# Calculated volume per atom and density for crystals of space group P2_13

I calculated the volume per atom and density of 8 crystals of space group P2_13 with PBE. The program used was the unnamed code. The results are collected in the table. The mean atomic mass follows from the formula alone. No calculation was needed for it.

```
crystal   mean atomic mass (u)  volume per atom (Å³)  density (g/cm³)
ZnAu                     131.2                  16.5             13.2
Sn                       118.7                  28.1              7.0
CaZr                      65.7                  28.8              3.8
CoSi                      43.5                  10.9              6.6
Ti                        47.9                  17.4              4.6
Zn                        65.4                  15.2              7.2
Ge                        72.6                  19.7              6.1
Na3SbTe3                  81.9                  32.4              4.2
```

Among these crystals, the density is highest for ZnAu, with 13.2 g/cm³. It is lowest for CaZr, with 3.8 g/cm³. The columns for density and volume per atom show a trend. The volume per atom mostly decreases as the density increases. Comparing ZnAu and CoSi shows an exception. The density is higher for ZnAu (13.2 g/cm³) than for CoSi (6.6 g/cm³). The volume per atom, however, is larger for ZnAu (16.5 Å³) than for CoSi (10.9 Å³). Density is the mean atomic mass over the volume per atom. For ZnAu, the volume per atom is larger than for CoSi. However, the mean atomic mass of ZnAu is 131.2 u, while that of CoSi is only 43.5 u. This higher mass makes ZnAu the denser of the two.